Crystals that contain selenium and their volume per atom and Debye temperature

Here are 10 crystals that contain selenium, and for each one we've got the volume per atom and Debye temperature, computed with PET-OMat-S using UPET.

| crystal | volume per atom (Å³) | elastic Debye temperature (K) |
|---|---|---|
| MgCdSeS (Cm) | 26.462 | 232.1 |
| CuPSe (Pnma) | 19.790 | 293.4 |
| Cd2Hg2Te2SeS (Pmm2) | 32.403 | 153.0 |
| MgCd5SeS5 (P31m) | 26.233 | 224.3 |
| PtSe (P4_2/mmc) | 22.221 | 192.2 |
| Zr2TeSe (Amm2) | 22.125 | 330.1 |
| Zn8Te3Se4S (P3m1) | 25.390 | 241.2 |
| Na6B2Se5S (P1) | 24.039 | 213.9 |
| GaCuHg2Se4 (I-4) | 26.355 | 190.8 |
| Sc2SeS (R-3m) | 19.215 | 389.8 |

- Cd2Hg2Te2SeS has the largest volume per atom here, 32.403 Å³. At the other end is Sc2SeS, with 19.215 Å³.
- Volume per atom and Debye temperature mostly pull in opposite directions in this table.
- MgCdSeS and PtSe don't follow the trend. The volume per atom of MgCdSeS is 26.462 Å³, that of PtSe 22.221 Å³, yet MgCdSeS has the higher Debye temperature: 232.1 K against 192.2 K.
- Of the crystals listed, 3 contain cadmium. Their volume per atom averages 28.366 Å³, against 22.734 Å³ for the remaining ones.